### Calculated values of change in volume per atom and distance to the site's neighbours for zinc-doped crystals

Here we gather the calculated change in volume per atom and distance to the site's neighbours of 19 zinc-doped crystals. Every value was obtained with PBE+D3(BJ) using VASP.

```
crystal     crystal structure                                                                 defect  change in volume (%)  mean distance to neighbours (Å)
HgS                    P3_221                                             Zn-doped, cell of 24 atoms                −2.674                             2.32
In2SeS                   P3m1                                             Zn-doped, cell of 32 atoms                −1.935                             2.51
BiSbTe3                   R3m                                             Zn-doped, cell of 35 atoms                −1.499                             2.96
AlPS4                   P-42c                                             Zn-doped, cell of 24 atoms                 0.133                             2.35
Al4TeSe2S                P3m1  Zn-doped, +0.75% biaxial strain in the (0001) plane, cell of 32 atoms                −2.265                             2.48
Ga2In2SeS3               P3m1   Zn-doped, +1.5% biaxial strain in the (0001) plane, cell of 32 atoms                −2.401                             2.49
LiInI2Br2                P2/m                                             Zn-doped, cell of 24 atoms                −2.893                             2.77
Al4TeSeS2                P3m1                                             Zn-doped, cell of 32 atoms                −1.361                             2.62
AlBPN                   P-6m2                                             Zn-doped, cell of 36 atoms                −0.541                             1.93
CdPbTe2                   R3m                                             Zn-doped, cell of 28 atoms                −1.349                             2.66
GaIn3Se2S2               P3m1     Zn-doped, −3% biaxial strain in the (0001) plane, cell of 32 atoms                −2.450                             2.42
GaTe                 P6_3/mmc                                             Zn-doped, cell of 32 atoms                −0.851                             2.58
Mg2Ge            antifluorite                                             Zn-doped, cell of 24 atoms                −1.104                             2.71
AuBr                 P4_2/ncm                                             Zn-doped, cell of 32 atoms                −0.144                             2.71
CdMoTeO6              P-42_1m                                             Zn-doped, cell of 36 atoms                −1.704                             2.03
Ga3InS4                  P3m1                                             Zn-doped, cell of 32 atoms                −0.878                             2.36
Al2SeS                  P-6m2                                             Zn-doped, cell of 32 atoms                −1.433                             2.40
GaInSeS                   R3m                                             Zn-doped, cell of 28 atoms                −2.210                             2.38
Sb2TeSeS                  R3m                                             Zn-doped, cell of 35 atoms                −0.959                             2.31
```

In this table, the distance to the site's neighbours and the change in volume per atom show no clear relation to each other. Zn-doped HgS and Zn-doped AlPS4 have nearly the same distance to the site's neighbours, 2.32 Å and 2.35 Å, yet their change in volume per atom differs clearly, at −2.674 % and 0.133 % respectively. Of all the crystals in the table, Zn-doped BiSbTe3 has the largest distance to the site's neighbours, at 2.96 Å, whereas Zn-doped AlBPN has the smallest distance to the site's neighbours, at 1.93 Å.